**Sulfur vacancies and their gap between filled and empty levels and defect formation energy**

Table entries give the gap between filled and empty levels and defect formation energy for 12 sulfur vacancies. These values come from PBE calculations carried out in CP2K.

```
crystal,crystal structure,defect,gap between filled and empty levels (eV),defect formation energy (eV)
ZnHgS2,Cm,"S vacancy (next to 3 Hg and 1 Zn), +0.5% biaxial strain in the (10-10) plane, cell of 31 atoms",1.420,0.665
Hg5Te2S3,R3m,"S vacancy (site 2 of 3), cell of 29 atoms",0.000,0.821
Zn5HgTeS5,P3m1,"S vacancy (site 5 of 5), cell of 35 atoms",0.000,1.530
CdZnS2,P3m1,"S vacancy (next to 3 Cd and 1 Zn), cell of 35 atoms",1.731,1.928
LiHS,Pcca,"S vacancy (site 2 of 2), cell of 47 atoms",3.546,2.336
ScAgS2,R3m,"S vacancy (4-fold site), cell of 27 atoms",1.178,2.797
Zn2Cd3SeS4,R3m,"S vacancy (site 2 of 4), cell of 29 atoms",0.990,2.940
Zn4TeSeS2,R3m,"S vacancy (site 2 of 2), cell of 31 atoms",0.471,3.492
ZrSiS,P4/nmm,"S vacancy, cell of 23 atoms",0.000,3.494
Zn5CdS6,P3m1,"S vacancy (site 4 of 6), cell of 35 atoms",1.433,3.589
ZnS,P6_3mc,"S vacancy (site 1 of 2), +2.4% biaxial strain in the (0001) plane, cell of 31 atoms",1.557,3.637
LiYS2,R-3m,"S vacancy, cell of 27 atoms",0.032,4.643
```

There is no discernible relation between the defect formation energy and the gap between filled and empty levels in these data.